### A table of density of states near the Fermi level and formation energy for crystals of space group P6_3/mmc

In the following table, 6 crystals of space group P6_3/mmc are compared by their density of states near the Fermi level and formation energy, each value calculated with LAK in VASP 6.6.1.

| crystal | DOS within 0.2 eV of the Fermi level (states/eV per atom) | formation energy (eV/atom) |
|---|---|---|
| Ta2PC | 0.29 | −0.765 |
| Nb2PC | 0.33 | −0.854 |
| TaMoN2 | 0.33 | −0.656 |
| V2PC | 0.41 | −0.735 |
| PdSb | 0.68 | −0.144 |
| RuMoN2 | 0.86 | −0.009 |

At one end of the range lies RuMoN2, with a formation energy of −0.009 eV/atom. At the other lies Nb2PC, with −0.854 eV/atom. Where the formation energy is higher, the density of states near the Fermi level is mostly higher too. Against this trend, Ta2PC has a higher formation energy than Nb2PC (−0.765 eV/atom and −0.854 eV/atom), but a density of states near the Fermi level that is lower, 0.29 states/eV per atom as opposed to 0.33 states/eV per atom. Taken on their own, the 3 crystals that contain carbon give a mean formation energy of −0.785 eV/atom, against −0.270 eV/atom for the rest.